Mean nearest-neighbour distance and density for a set of crystals of two elements

For 12 crystals of two elements, the mean nearest-neighbour distance and density were computed with WC, using Quantum ESPRESSO. The results are given in the table. The mean atomic mass is included for reference. It is fixed by the formula, not computed.

```
crystal     structure  mean nearest-neighbour distance (Å)  density (g/cm³)  mean atomic mass (u)
MnAl        CsCl type                                2.526             5.48                 40.96
LiAu        NiAs type                                2.647             9.33                101.95
YAl3            Fm-3m                                2.938             3.61                 42.46
InSb      zinc blende                                2.821             5.68                118.29
IrTe2       CdI2 type                                2.668            10.27                149.14
GeTe              R3m                                2.830             6.34                100.11
VF2            rutile                                2.056             4.06                 29.65
RuN       zinc blende                                1.953             8.34                 57.54
Li2S     antifluorite                                2.457             1.67                 15.31
BaF2         fluorite                                2.672             4.95                 58.44
NbV         CsCl type                                2.710             7.79                 71.92
Al3Ag            Cmmm                                2.830             4.79                 47.20
```

The density is highest for IrTe2 (10.27 g/cm³) and lowest for Li2S (1.67 g/cm³). The density and the mean atomic mass tend to go together in this table: a higher density usually comes with a higher mean atomic mass. The trend does not hold for RuN and InSb. The density is 8.34 g/cm³ for RuN and 5.68 g/cm³ for InSb, while the mean atomic mass is 57.54 u and 118.29 u respectively, so the mean atomic mass of RuN is lower. The heavier atoms of InSb would by themselves raise its density. What makes InSb less dense than RuN is the space each atom occupies: 34.6 Å³ in InSb, against 11.5 Å³ in RuN.